Calculations with PBEsol in Quantum ESPRESSO 7.5 gave the change in volume per atom, density of states near the Fermi level and distance to the site's neighbours of 10 point defects in crystals that contain zirconium, which are listed in the table.

| crystal | crystal structure | defect | change in volume (%) | DOS within 0.4 eV of the Fermi level (states/eV per atom) | mean distance to neighbours (Å) |
|---|---|---|---|---|---|
| Zr2Ir | I4/mcm | Nb-doped, cell of 24 atoms | -1.1 | 1.12 | 3.191 |
| Zr2InC | P6_3/mmc | 25% Al | -1.3 | 0.35 | 3.179 |
| ZrMo2 | cubic Laves | 12.5% Hf | -0.2 | 0.61 | 3.148 |
| Zr2CN | P-6m2 | P-doped, cell of 32 atoms | 3.1 | 0.29 | 2.551 |
| Zr3Hf2N5 | R-3m | 6.67% O | 0.1 | 0.32 | 2.336 |
| Zr2HfN3 | P-3m1 | 16.7% C | 1.5 | 0.29 | 2.275 |
| ZrN | rock salt | 3.7% V | -0.9 | 0.33 | 2.221 |
| Zr2Al4C5 | R-3m | 25% Sn | 5.2 | 0.11 | 2.191 |
| ZrWN2 | P-6m2 | 25% Sn | 1.4 | 0.40 | 2.098 |
| Li3Zr2Ir3B | R3m | C-doped, cell of 36 atoms | -0.5 | 0.48 | 2.054 |

Crystals with a higher density of states near the Fermi level mostly had a smaller change in volume per atom. An exception appeared between ZrMo2 with 12.5% Hf and Zr2InC with 25% Al. The density of states near the Fermi level was 0.61 states/eV per atom for ZrMo2 with 12.5% Hf and 0.35 states/eV per atom for Zr2InC with 25% Al, but the change in volume per atom was -0.2 % and -1.3 %, so the change in volume per atom of ZrMo2 with 12.5% Hf was larger.

The comparison of ZrWN2 with 25% Sn with ZrN with 3.7% V also went against the tendency: with the higher density of states near the Fermi level of the two (0.40 states/eV per atom against 0.33 states/eV per atom), ZrWN2 with 25% Sn still had the larger change in volume per atom (1.4 % against -0.9 %). For the 3 entries that contain carbon, the mean density of states near the Fermi level came to 0.25 states/eV per atom. For the others it came to 0.51 states/eV per atom.